### Results for crystals that contain silver: formation energy and band gap

The following table gives 8 crystals that contain silver together with their formation energy and band gap, as obtained from PBE calculations run in VASP 6.6.1. The mean atomic mass was not obtained from the calculations but simply worked out from each formula. With PBE, calculated band gaps tend to come out smaller than the measured values.

| crystal | structure | mean atomic mass (u) | formation energy (eV/atom) | band gap (eV) |
|---|---|---|---|---|
| AlGaAg2Se4 | Ama2 | 78.5 | -0.463 | 0.0 |
| InCuAg2 | P3m1 | 98.5 | 0.107 | 0.0 |
| BaYCuAgO5 | P4mm | 53.1 | -1.717 | 0.0 |
| Cd6AgAu | R-3m | 122.4 | -0.016 | 0.0 |
| Ag2O3 | Fdd2 | 52.7 | -0.006 | 0.4 |
| Ag2ICl | R-3m | 94.5 | -0.347 | 0.6 |
| Na7AgO4 | R-3m | 27.7 | -0.923 | 0.9 |
| K4NaAgCl6 | Cmmm | 41.7 | -1.665 | 2.8 |

Crystals with a larger band gap tend to have a lower mean atomic mass, although the trend is not strict. Look at Ag2ICl and BaYCuAgO5 to see that the rule is not strict: Ag2ICl has a larger band gap (0.6 eV against 0.0 eV), but a higher mean atomic mass (94.5 u against 53.1 u).